### Band gap, ionisation energy and electron affinity of films with (110) faces from calculation

Covered here: 6 films with (110) faces, each with its band gap, ionisation energy and electron affinity as calculated by WC in GPAW. Geometries come from an earlier relaxation with HSE06.

```
crystal       crystal structure    film  band gap (eV)  ionisation energy (eV)  electron affinity (eV)
SrGeF6(110)               Fm-3m   8.9 Å          4.347                    7.41                     3.1
AlInP2(110)               I-42d   4.0 Å          2.092                    5.70                     3.6
ZnBeTe2(110)              I-42d   8.3 Å          2.320                    5.33                     3.0
GaAlAs2(110)              I-42d  14.0 Å          0.771                    5.13                     4.4
SiN2(110)                  Pa-3   4.7 Å          0.211                    5.11                     4.9
Ga2GeTe(110)              I-42d   4.2 Å          1.187                    4.98                     3.8
```

SrGeF6(110) has the highest ionisation energy in the table, at 7.41 eV, and Ga2GeTe(110) the lowest, at 4.98 eV. Band gap and ionisation energy tend to rise together here: where the band gap is larger, the ionisation energy is usually higher too. Consider ZnBeTe2(110) and AlInP2(110). Although the band gap of ZnBeTe2(110) is larger (2.320 eV against 2.092 eV), its ionisation energy is lower: 5.33 eV against 5.70 eV.